Calculation of reflectance at 589 nm, refractive index at 193 nm, density and volume per atom for crystals that contain carbon

Below, 6 crystals that contain carbon are listed together with their reflectance at 589 nm, refractive index at 193 nm, density and volume per atom, which were obtained from BEEF-vdW calculations in VASP.

| crystal | reflectance at 589 nm (%) | refractive index at 193 nm | density (g/cm³) | volume per atom (Å³) |
|---|---|---|---|---|
| CdCN2 (R-3m) | 15 | 2.17 | 4.524 | 14.0 |
| ZnCN2 (R-3m) | 17 | 2.01 | 3.914 | 11.2 |
| ZnCdC2N4 (R-3m) | 16 | 2.08 | 4.258 | 12.6 |
| Se2C (P6_3/mmc) | 48 | 0.44 | 5.423 | 17.3 |
| Se2C (CdI2 type) | 53 | 0.38 | 5.296 | 17.8 |
| ZnCdC2N4 (P-3m1) | 16 | 2.13 | 4.258 | 12.6 |

A tendency is seen for the reflectance at 589 nm to fall as the refractive index at 193 nm rises: a higher refractive index at 193 nm mostly goes with a lower reflectance at 589 nm. Averaged over the 3 crystals that contain cadmium, the reflectance at 589 nm is 16 %, while the remaining crystals average 39 %. Of all entries, Se2C (CdI2 type) has the highest reflectance at 589 nm, at 53 %, while CdCN2 has the lowest, at 15 %.